Calculations with PBE+U in VASP 6.6.1 provide the net spin moment per atom and volume per atom of 12 crystals that contain gallium, which are given in the table below.

```
crystal               net moment per atom (μB)  volume per atom (Å³)
EuGa6Fe2Pt4 (Immm)                       0.000                  16.4
Al2GaCoO6 (R3)                           0.000                   9.1
AlGaCo4O7 (P6_3/mmc)                     0.000                  11.4
Zn2GaFeO5 (P6_3/mmc)                     0.555                  11.6
Li2GaNi3O6 (C2)                          0.417                   9.1
LiGa3Co2O8 (Pmna)                        0.000                   9.7
GdAl4Ga2Fe6 (Immm)                       0.248                  14.2
Gd3Ga5Pt2Ge4 (Immm)                      0.000                  19.5
GaFe2O4 (Imma)                           0.143                  11.0
AlGaFeO4 (Imma)                          0.000                  10.4
EuGa2Fe9 (I4_1/amd)                      1.131                  14.1
Gd2Ga8Fe (P4/mmm)                        0.000                  18.6
```

- For this set, the volume per atom and the net spin moment per atom appear to be unrelated.
- With volume per atom values of 11.4 Å³ and 11.6 Å³, AlGaCo4O7 and Zn2GaFeO5 are close in this respect. Their net spin moments per atom, 0.000 μB and 0.555 μB, are not.
- For the 7 crystals that contain oxygen, the volume per atom averages 10.3 Å³, against 16.6 Å³ for the other crystals.